This table collects density of states near the Fermi level and formation energy for 10 crystals that contain strontium, all obtained from PBE+D3(BJ) calculations in GPAW.

```
crystal     structure  DOS within 0.2 eV of the Fermi level (states/eV per atom)  formation energy (eV/atom)
SrGeAs2          P3m1                                                      0.650                      -0.106
SrMgSi          P-6m2                                                      0.508                      -0.271
SrCdSi          P-6m2                                                      0.427                      -0.332
SrAlSi          P-6m2                                                      0.410                      -0.408
Sr2CoBr2O2     I4/mmm                                                      0.394                      -2.071
SrZrTe6          Amm2                                                      0.385                      -0.709
SrZrC2I2           Cm                                                      0.350                      -0.808
Sr2N             R-3m                                                      0.342                      -0.602
Sr2FeBr2O2     I4/mmm                                                      0.263                      -2.147
Sr2CuBr2O2     I4/mmm                                                      0.132                      -2.074
```

SrGeAs2 has the highest density of states near the Fermi level in the table, 0.650 states/eV per atom, and Sr2CuBr2O2 the lowest, 0.132 states/eV per atom. Crystals with a higher density of states near the Fermi level mostly have a higher formation energy as well. Sr2CoBr2O2 departs from the tendency relative to Sr2N: a higher density of states near the Fermi level (0.394 states/eV per atom against 0.342 states/eV per atom) with a lower formation energy (-2.071 eV/atom against -0.602 eV/atom). The 3 crystals that contain bromine have a mean density of states near the Fermi level of 0.263 states/eV per atom. The others average 0.439 states/eV per atom.

Some of these crystals exist only on paper, and calculations of this kind do not show which ones can be made.